# Electron affinity, band gap and ionisation energy across films that contain potassium

The table below gives electron affinity, band gap and ionisation energy for 17 films that contain potassium, all calculated with r2SCAN using VASP 6.6.1. Before these calculations, the structures had been relaxed with PBEsol.

\begin{tabular}{lrrrrr}
\hline
crystal & crystal structure & film & electron affinity (eV) & band gap (eV) & ionisation energy (eV) \\
\hline
KCl(001) & rock salt & 6.2 Å & 0.759 & 5.794 & 6.553 \\
KClO3(010) & – & 8 Å, O at the surface & 1.388 & 5.577 & 6.965 \\
KF(110) & rock salt & 9.4 Å & 0.422 & 5.524 & 5.946 \\
KNaCl2(110) & – & 9 Å, Na at the surface & 1.704 & 4.921 & 6.624 \\
K3S2Cl3O7(010) & – & 8 Å, S at the surface & 2.624 & 3.795 & 6.419 \\
KLaTiO4(100) & P4/nmm & 5.7 Å & 1.740 & 2.713 & 4.453 \\
K3Se2Cl3O7(010) & – & 8 Å, Se at the surface & 3.325 & 2.704 & 6.029 \\
K2SeCl2O5(010) & – & 11 Å, Se at the surface & 3.534 & 2.644 & 6.178 \\
KGdS2(11-20) & R-3m & 6.1 Å & 2.452 & 1.860 & 4.312 \\
KZnP(11-20) & – & 8 Å, K at the surface & 2.151 & 1.823 & 3.973 \\
K3AuGe4(100) & Pmmn & 6.6 Å & 1.810 & 1.064 & 2.874 \\
K3Ag2Bi5S10(11-20) & – & 10 Å, Ag at the surface & 4.407 & 1.026 & 5.433 \\
K4ZnAs2(11-20) & R-3m & 11.4 Å & 1.998 & 0.862 & 2.861 \\
K4HgP2(11-20) & R-3m & 14.0 Å & 1.957 & 0.859 & 2.816 \\
KSnAs(10-10) & – & 7 Å, As at the surface & 2.724 & 0.529 & 3.253 \\
K2PdO2(010) & Immm & 10.5 Å & 1.558 & 0.433 & 1.990 \\
KMg3In2Bi3(100) & – & 7 Å, In at the surface & 4.315 & 0.326 & 4.641 \\
\hline
\end{tabular}

On the whole, ionisation energy rises with band gap in this table, with some exceptions. One exception is K3AuGe4(100): its band gap is larger than that of KMg3In2Bi3(100) (1.064 eV against 0.326 eV), yet its ionisation energy is lower (2.874 eV against 4.641 eV). KGdS2(11-20) and K3Ag2Bi5S10(11-20) likewise do not fit. Of the two, KGdS2(11-20) has the larger band gap, 1.860 eV as opposed to 1.026 eV, yet I get an ionisation energy of 4.312 eV for KGdS2(11-20), which is lower than the 5.433 eV of K3Ag2Bi5S10(11-20). The highest ionisation energy in the table belongs to KClO3(010) (6.965 eV), the lowest to K2PdO2(010) (1.990 eV).